With HSE06 in VASP, the band gap and maximum atomic spin moment were calculated for 8 crystals of space group P4/nmm. The results are listed in the table. For the structures, an earlier relaxation with r2SCAN was used. The column of mean atomic mass comes from the formula, not from the calculations.

\begin{tabular}{lrrr}
\hline
crystal & band gap (eV) & max. spin moment of an atom (μB) & mean atomic mass (u) \\
\hline
CaFeSbF & 0.0 & 3.068 & 59.2 \\
BaMnSbF & 1.7 & 4.326 & 83.3 \\
SrMnSn & 0.2 & 4.329 & 87.1 \\
NaMnBi & 1.1 & 4.340 & 95.6 \\
MnPbSbF & 0.8 & 4.272 & 100.7 \\
KMnBi & 1.2 & 4.403 & 101.0 \\
RbMnBi & 1.0 & 4.420 & 116.5 \\
CsMnBi & 1.1 & 4.430 & 132.3 \\
\hline
\end{tabular}

On the whole, the mean atomic mass is higher in crystals whose maximum atomic spin moment is larger. The trend is not without exceptions. Against this tendency, the mean atomic mass of SrMnSn (87.1 u) is lower than that of MnPbSbF (100.7 u), although SrMnSn has a larger maximum atomic spin moment (4.329 μB against 4.272 μB).